### Sheets that contain sulfur: calculated ionisation energy and electron affinity

This memo covers 16 sheets that contain sulfur. For each one the table gives the ionisation energy and electron affinity, calculated with HSE06 in VASP. Before these calculations, all structures had been relaxed with PBE+D3(BJ).

```
crystal                     form  ionisation energy (eV)  electron affinity (eV)
Sb4Te4SeS               2 layers                   4.927                    4.26
WTeS                    2 layers                   5.028                    3.59
Bi4Te3S3                2 layers                   5.331                    4.89
WS2        turned 180°, S over W                   5.697                    3.73
Bi2Se2S                 3 layers                   5.842                    5.03
MoS2                    2 layers                   5.847                    4.03
W2SeS3                  2 layers                   5.891                    3.96
TiS2                single layer                   6.052                    5.47
MoSeS                   2 layers                   6.206                    4.43
ZrSeS                   2 layers                   6.221                    4.97
InS        turned 180°, S over S                   6.706                    4.30
PtSnS4              single layer                   6.758                    4.61
HfS2                    5 layers                   6.789                    5.00
Hf2TiSnS8               2 layers                   6.863                    5.66
Zr2PtSnS8               2 layers                   6.986                    5.09
ZrSnS4              single layer                   7.173                    6.05
```

Ionisation energy and electron affinity broadly move together. Most crystals with a higher ionisation energy also have a larger electron affinity. An example against the trend: InS has a higher ionisation energy than Bi2Se2S, 6.706 eV compared with 5.842 eV, and still a smaller electron affinity, 4.30 eV compared with 5.03 eV. No crystal in the table exceeds ZrSnS4 in electron affinity (6.05 eV), and none falls below WTeS (3.59 eV). Taking only the 3 crystals that contain tungsten, I get a mean electron affinity of 3.76 eV, compared with 4.91 eV for all other entries. A close match in ionisation energy does not mean a close match in electron affinity. Bi2Se2S (5.842 eV) and W2SeS3 (5.891 eV) show this, with electron affinities of 5.03 eV and 3.96 eV.